Table of surface energy, work function and density of states near the Fermi level for films that contain niobium

The table lists the surface energy, work function and density of states near the Fermi level of 9 films that contain niobium. All values were calculated with PBEsol in VASP 6.6.1.

```
crystal	crystal structure	film	surface energy (J/m²)	work function (eV)	DOS within 0.2 eV of the Fermi level (states/eV per atom)
TaNbCN(100)	Pmm2	7.8 Å	2.966	3.937	0.49
NbC(110)	rock salt	11.0 Å	3.351	3.969	0.39
Nb2CS(11-20)	P6_3/mmc	8.2 Å	2.207	4.082	0.54
Nb2W3(110)	C2/m	8.5 Å	3.399	4.366	0.69
NbGaSi2(001)	P2_1	10.0 Å	1.003	4.418	0.41
NbMo2(010)	Fmmm	9.0 Å	2.862	4.547	0.79
Nb6AsP5(010)	Imm2	10.0 Å	2.913	4.656	0.58
NbS2(001)	rutile	8.2 Å	0.940	4.780	0.54
NbMnO4(100)	I-4m2	7.8 Å	0.605	5.407	0.19
```

Nb2W3(110) has the highest surface energy in the table, 3.399 J/m². NbMnO4(100) has the lowest, 0.605 J/m². There is an inverse trend between the work function and the surface energy. Crystals with a larger work function mostly show a lower surface energy. An exception is Nb2W3(110). Its work function of 4.366 eV is larger than the 3.937 eV of TaNbCN(100). Its surface energy of 3.399 J/m² is higher than the 2.966 J/m² of TaNbCN(100). Compare Nb2W3(110) and NbGaSi2(001). Their work function is almost equal, at 4.366 eV and 4.418 eV. Their surface energy differs, at 3.399 J/m² and 1.003 J/m².